9 crystals that contain strontium, formation energy, density, volume per atom and density of states near the Fermi level. All values calculated with PBE in VASP.

```
crystal	formation energy (eV/atom)	density (g/cm³)	volume per atom (Å³)	DOS within 0.2 eV of the Fermi level (states/eV per atom)
Rb2Ba3Sr3 (R3m)	0.13	2.7	65.08	1.450
SrMg (CsCl type)	-0.06	2.5	36.68	0.907
SrZn2Si2 (P-3m1)	-0.08	4.1	22.24	0.581
SrHgBi (P6_3/mmc)	-0.53	8.3	33.24	0.473
Sr2Ag2PbAs (P-6m2)	-0.54	6.5	28.70	0.421
SrZnPdGe2 (I-4m2)	-0.55	6.6	20.39	0.346
Sr2CuS3 (P-6)	-1.10	3.0	31.35	0.650
SrCaDySbO6 (F-43m)	-2.53	5.8	14.64	0.658
SrHfTi2O6 (R32)	-2.93	6.4	11.95	0.394
```

The table shows a tendency toward a larger volume per atom in crystals with a higher formation energy. The tendency does not hold for SrZn2Si2 and Sr2CuS3. Although the formation energy of SrZn2Si2 (−0.08 eV/atom) is higher than that of Sr2CuS3 (−1.10 eV/atom), its volume per atom (22.24 Å³) is smaller than that of Sr2CuS3 (31.35 Å³). Volume per atom: maximum 65.08 Å³ (Rb2Ba3Sr3), minimum 11.95 Å³ (SrHfTi2O6).